## Calculated density and elastic constant C12 of crystals of three elements

Using SevenNet-l3i5 in SevenNet, the density and elastic constant C12 were calculated for 12 crystals of three elements, and these values make up the table below. While the other values come from the calculations, the mean atomic mass is fixed by the formula of each crystal.

| crystal | structure | mean atomic mass (u) | density (g/cm³) | C12 (GPa) |
|---|---|---|---|---|
| Nb2CuPt | P4/mmm | 111.1 | 11.37 | 183 |
| VWN2 | P4/mmm | 65.7 | 11.31 | 483 |
| TiTaCo6 | P-6m2 | 72.8 | 10.18 | 194 |
| HfTi2N3 | P-3m1 | 52.7 | 8.46 | 178 |
| GaNi5As | P4/mmm | 62.6 | 8.42 | 125 |
| CdSbO3 | R3 | 56.4 | 6.63 | 118 |
| Cd2SeS | P4/mmm | 84.0 | 6.23 | 49 |
| Ca3HgO4 | P4/mmm | 48.1 | 5.54 | 65 |
| ZnSiO3 | R32 | 28.3 | 5.10 | 197 |
| LaAl2B | P6_222 | 50.9 | 4.54 | 72 |
| MgCd2S3 | P3m1 | 57.6 | 3.80 | 42 |
| Mg3SO2 | P-3m1 | 22.8 | 3.04 | 107 |

At 483 GPa, the elastic constant C12 of VWN2 is the highest in the table, whereas MgCd2S3 has the lowest elastic constant C12, with 42 GPa. There is a tendency in the table for a higher density to go together with a higher elastic constant C12, even if not every crystal fits it. GaNi5As does not follow this trend, however: its density is higher than that of ZnSiO3 (8.42 g/cm³ against 5.10 g/cm³), yet its elastic constant C12, 125 GPa, is lower than the 197 GPa of ZnSiO3. A useful comparison is between Nb2CuPt and VWN2: their density is very similar at 11.37 g/cm³ and 11.31 g/cm³, while their elastic constant C12 is clearly different at 183 GPa and 483 GPa. Among the 3 crystals that contain sulfur, the elastic constant C12 averages 66 GPa, whereas the other crystals average 179 GPa.